## Results for crystals that contain cobalt: maximum atomic spin moments

For 10 crystals that contain cobalt, the maximum atomic spin moments were calculated with MS2 using VASP 6.6.1, and the results are given below. The crystal structures had been relaxed with r2SCAN before these calculations. The column for mean atomic mass was derived from the chemical formula, not calculated.

| crystal | mean atomic mass (u) | max. spin moment of an atom (μB) |
|---|---|---|
| Ti2CoO4 (spinel) | 31.24 | 2.45 |
| Cr2CoO4 (spinel) | 32.42 | 2.78 |
| Co2NiO4 (spinel) | 34.37 | 1.62 |
| TiCoGe (P-62m) | 59.81 | 0.92 |
| CoCu4 (R-3m) | 62.62 | 1.85 |
| SrCo2As2 (I4/mmm) | 71.07 | 0.65 |
| Ti2FeCoSb2 (R3m) | 75.67 | 1.44 |
| CoPdGe (P4/nmm) | 79.33 | 1.02 |
| Co5IrWMo (Amm2) | 95.83 | 1.17 |
| CoAu3Sn4 (P2/m) | 140.59 | 0.85 |

The calculated maximum atomic spin moment was largest for Cr2CoO4 (2.78 μB) and smallest for SrCo2As2 (0.65 μB). As a tendency, the maximum atomic spin moment was smaller for crystals with a higher mean atomic mass. Ti2FeCoSb2 was an exception when compared with TiCoGe. Its mean atomic mass was higher, 75.67 u against 59.81 u, and yet its maximum atomic spin moment was larger, 1.44 μB against 0.92 μB. Co5IrWMo also departed from the tendency when compared with SrCo2As2. Its mean atomic mass was higher (95.83 u against 71.07 u), but its maximum atomic spin moment was larger (1.17 μB against 0.65 μB). Averaged over the 3 crystals that contain oxygen, the maximum atomic spin moment was 2.28 μB. For the remaining crystals the mean was 1.13 μB.